For 13 crystals that contain oxygen, the cohesive energies were calculated with PBEsol using VASP 6.6.1. The results are collected in the following table. All calculations were performed on structures that had been relaxed beforehand with HSE06. The mean atomic mass listed in the table is not a result of the calculations but follows directly from the chemical formula.

| crystal | mean atomic mass (u) | cohesive energy (eV/atom) |
|---|---|---|
| ZnO (wurtzite) | 40.7 | 3.939 |
| AsNO (I2_12_12_1) | 35.0 | 4.211 |
| MgZnO2 (P3m1) | 30.4 | 4.572 |
| SrO2 (I4/mmm) | 39.9 | 4.824 |
| BaSrO4 (Cmmm) | 48.2 | 4.853 |
| BaO2 (I4/mmm) | 56.4 | 4.938 |
| SrO (NiAs type) | 51.8 | 5.320 |
| BaSrO2 (P4/mmm) | 64.2 | 5.327 |
| BaO (NiAs type) | 76.7 | 5.341 |
| MgGeO3 (R-3) | 29.0 | 5.415 |
| PNO (I2_12_12_1) | 20.3 | 5.423 |
| AlAgO2 (R-3m) | 41.7 | 5.439 |
| SrCaO2 (P4/mmm) | 39.9 | 5.548 |

No clear relation between the cohesive energy and the mean atomic mass can be seen in this table. With a cohesive energy of 5.320 eV/atom, SrO is close to BaO (5.341 eV/atom). Their mean atomic masses, however, are clearly different: 51.8 u for SrO and 76.7 u for BaO. The highest cohesive energy in the table belongs to SrCaO2 (5.548 eV/atom), the lowest to ZnO (3.939 eV/atom).